## Table of point defects in crystals that contain gallium with distance to the site's neighbours, change in volume per atom and maximum gap near the Fermi level

We calculate distance to the site's neighbours, change in volume per atom and maximum gap near the Fermi level for 8 point defects in crystals that contain gallium with PBEsol, running the unnamed code, and list the results below.

| crystal | crystal structure | defect | mean distance to neighbours (Å) | change in volume (%) | max. gap near the Fermi level (eV) |
|---|---|---|---|---|---|
| AlGaIn2O6 | P-6m2 | Ge-doped, cell of 40 atoms | 1.97 | -0.81 | 1.56 |
| Ga2Te3 | I4_1md | Si-doped, cell of 30 atoms | 2.58 | -0.78 | 0.47 |
| Ga7InAs8 | Cm | Si-doped, cell of 32 atoms | 2.42 | -0.31 | 0.25 |
| Ga2O3 | C2/m | N-doped, cell of 30 atoms | 1.93 | 0.77 | 1.11 |
| GaIn2AsP2 | Cc | 8.33% Sn | 2.60 | 0.85 | 0.35 |
| Ga5As4P | Cm | Hg-doped, cell of 30 atoms | 2.57 | 1.20 | 0.41 |
| Sc3Ga2InN6 | Cm | Pb-doped, cell of 48 atoms | 2.37 | 1.29 | 1.01 |
| AlGaO3 | R32 | 16.7% F | 2.17 | 8.37 | 2.07 |

AlGaO3 with 16.7% F has the largest maximum gap near the Fermi level in the table, at 2.07 eV, and Si-doped Ga7InAs8 the smallest, at 0.25 eV. The table shows the distance to the site's neighbours mostly running against the maximum gap near the Fermi level: larger maximum gap near the Fermi level, smaller distance to the site's neighbours. Compare Si-doped Ga2Te3 with Si-doped Ga7InAs8: the maximum gap near the Fermi level of Si-doped Ga2Te3 is larger (0.47 eV against 0.25 eV), and still its distance to the site's neighbours is larger, at 2.58 Å against 2.42 Å.